We calculated the mean nearest-neighbour distance, maximum zone-centre phonon frequency without LO shift, density and band gap of 14 crystals of space group I-4m2 with PBEsol in VASP, and the table collects the results.

```
crystal	mean nearest-neighbour distance (Å)	max. phonon at Γ, no LO shift (cm⁻¹)	density (g/cm³)	band gap (eV)
Be5SeS4	2.113	653.66	2.849	2.65
MgScSe2I	2.650	294.77	4.066	1.70
Al5As2P3	2.394	457.04	2.929	1.32
Al2GaSbP2	2.433	411.89	3.692	0.91
Al2InSb3	2.700	322.17	4.769	0.77
Ga5SbP4	2.394	366.27	4.570	0.68
AlIn2N3	2.037	645.30	6.062	0.48
AlGa2SbP2	2.427	409.52	4.252	0.47
Cd2HgS3	2.530	282.02	5.765	0.44
Hg5TeSe4	2.683	163.69	7.978	0.00
CdHg2S3	2.538	273.75	6.675	0.00
ZnHg2Se3	2.559	199.45	7.304	0.00
AlIn2As2N	2.341	418.33	5.371	0.00
SrCuPdGe2	2.651	214.55	7.118	0.00
```

The mean nearest-neighbour distance and the maximum zone-centre phonon frequency without LO shift tend to move in opposite directions: a larger mean nearest-neighbour distance usually means a lower maximum zone-centre phonon frequency without LO shift. Al2InSb3 and ZnHg2Se3 go against this tendency: Al2InSb3 has the larger mean nearest-neighbour distance (2.700 Å against 2.559 Å), yet its maximum zone-centre phonon frequency without LO shift, 322.17 cm⁻¹, is higher than that of ZnHg2Se3, 199.45 cm⁻¹. Of all entries, Be5SeS4 has the highest maximum zone-centre phonon frequency without LO shift (653.66 cm⁻¹) and Hg5TeSe4 has the lowest (163.69 cm⁻¹). The 4 crystals that contain mercury have a mean maximum zone-centre phonon frequency without LO shift of 229.73 cm⁻¹, the others one of 419.35 cm⁻¹.